### Computed mean nearest-neighbour distance, density and maximum zone-centre phonon frequency without LO shift of some crystals of space group Fm-3m

Using the unnamed code, the mean nearest-neighbour distance, density and maximum zone-centre phonon frequency without LO shift of 13 crystals of space group Fm-3m were calculated with PBE. The results are set out in the table below.

<table>
<tr><th>crystal</th><th>mean nearest-neighbour distance (Å)</th><th>density (g/cm³)</th><th>max. phonon at Γ, no LO shift (cm⁻¹)</th></tr>
<tr><td>Fe3Pb</td><td>2.6610</td><td>10.725</td><td>213.2</td></tr>
<tr><td>Fe3Si</td><td>2.4256</td><td>7.392</td><td>330.9</td></tr>
<tr><td>ZrHfCd2O6</td><td>2.2286</td><td>7.001</td><td>869.8</td></tr>
<tr><td>Ba2NiMoO6</td><td>2.1433</td><td>6.556</td><td>721.6</td></tr>
<tr><td>Ca2LiOsO6</td><td>2.0599</td><td>5.393</td><td>810.4</td></tr>
<tr><td>Cs2GaCuI6</td><td>3.1164</td><td>4.968</td><td>111.4</td></tr>
<tr><td>Cs2InCuI6</td><td>3.1420</td><td>4.893</td><td>111.3</td></tr>
<tr><td>Cs2AlCuI6</td><td>3.0948</td><td>4.855</td><td>188.9</td></tr>
<tr><td>Cs3AlF6</td><td>2.2537</td><td>4.285</td><td>516.6</td></tr>
<tr><td>KScTi2O6</td><td>2.0966</td><td>3.943</td><td>860.1</td></tr>
<tr><td>Cs2CdMoF6</td><td>2.4005</td><td>3.906</td><td>556.8</td></tr>
<tr><td>K2SnBr6</td><td>2.9104</td><td>3.514</td><td>202.1</td></tr>
<tr><td>Rb2TiCl6</td><td>2.6449</td><td>2.654</td><td>314.9</td></tr>
</table>

No crystal in the table exceeds ZrHfCd2O6 in maximum zone-centre phonon frequency without LO shift, which reaches 869.8 cm⁻¹ there, and none falls below Cs2InCuI6, at 111.3 cm⁻¹. There is a tendency for maximum zone-centre phonon frequency without LO shift and mean nearest-neighbour distance to run in opposite directions: a higher maximum zone-centre phonon frequency without LO shift generally comes with a smaller mean nearest-neighbour distance. The tendency has exceptions. One is ZrHfCd2O6, which has a higher maximum zone-centre phonon frequency without LO shift than Ca2LiOsO6 (869.8 cm⁻¹ against 810.4 cm⁻¹) but a mean nearest-neighbour distance of 2.2286 Å, larger than the 2.0599 Å of Ca2LiOsO6. The mean maximum zone-centre phonon frequency without LO shift is 815.5 cm⁻¹ for the 4 crystals that contain oxygen and 282.9 cm⁻¹ for the rest of the table. Along Cs2AlCuI6 188.9 cm⁻¹, Cs2GaCuI6 111.4 cm⁻¹, Cs2InCuI6 111.3 cm⁻¹, where one element moves down its group while the rest stay the same, the maximum zone-centre phonon frequency without LO shift decreases step by step.

With PBE, volumes usually come out slightly too large, and densities correspondingly slightly too low.